The density, formation energy and volume per atom of 10 crystals of three elements were computed with UPET 0.3.1, using PET-OMat-S, and are shown in the following table. Mind that the mean atomic mass is not calculated here. It is fixed by the chemical formula.

```
crystal    structure  density (g/cm³)  mean atomic mass (u)  formation energy (eV/atom)  volume per atom (Å³)
Ta3NbPt2      Pmc2_1             16.2                   171                      −0.335                  17.6
Ag3SbTe4       Pm-3m              7.4                   119                       0.056                  26.8
Mg3Ag2Te4      P-43m              4.6                    89                      −0.593                  31.7
Cd2AsCl         R-3m              5.6                    84                      −0.404                  24.7
BaAlGe        I4_1md              4.6                    79                      −0.422                  28.5
RuOs3P8         C2/m              8.5                    77                      −0.547                  14.9
Be2Cd5S7         R3m              4.2                    57                      −0.645                  22.7
HfSi3C4         P3m1              5.4                    39                      −0.110                  11.9
Cr2AlB2         Cmmm              5.4                    31                      −0.453                   9.4
Si3GeC4           Cm              3.7                    26                       0.428                  11.4
```

The volume per atom ranges from 9.4 Å³ for Cr2AlB2 to 31.7 Å³ for Mg3Ag2Te4. On the whole, a larger volume per atom goes together with a higher mean atomic mass in this table. The tendency does not hold for BaAlGe and Ta3NbPt2. With 28.5 Å³ against 17.6 Å³, BaAlGe has the larger volume per atom, but with 79 u against 171 u, its mean atomic mass is lower.